For 14 crystals of space group R3 I computed the elastic constant C44, elastic constant C33 and Debye temperature with SevenNet-l3i5 in SevenNet, and the results are collected in the table below.

```
crystal	C44 (GPa)	C33 (GPa)	elastic Debye temperature (K)
TiAl3O6	101.5	356.24	816.8
ZrTiNi2O6	58.4	206.09	507.7
Sc2AlBiO6	68.1	197.08	498.0
Al4GaBi3O12	66.0	243.43	478.0
LuY2ScO6	54.6	169.07	466.6
Lu2GaInO6	63.4	211.00	402.1
In2CdGeO6	42.8	195.59	399.2
CaZnSn2O6	29.4	128.90	394.2
In2GeSnO6	40.9	145.65	366.2
Mg3Al2S6	17.1	67.93	349.0
Ru4Si3Ge	48.0	256.30	347.0
LiTaNbAgO6	22.6	166.70	331.6
KNaTaNbO6	16.8	214.45	330.4
KLiTa2O6	9.9	39.63	284.1
```

Of all the entries, TiAl3O6 shows the highest Debye temperature (816.8 K) and KLiTa2O6 the lowest (284.1 K). As a rough rule in this table, the elastic constant C44 is higher for crystals whose Debye temperature is higher, although not every pair follows it. The trend breaks for CaZnSn2O6 relative to Ru4Si3Ge, where a higher Debye temperature (394.2 K rather than 347.0 K) comes with an elastic constant C44 that is lower, namely 29.4 GPa rather than 48.0 GPa. The mean Debye temperature is 535.5 K over the 4 crystals that contain aluminium and 382.9 K over the others.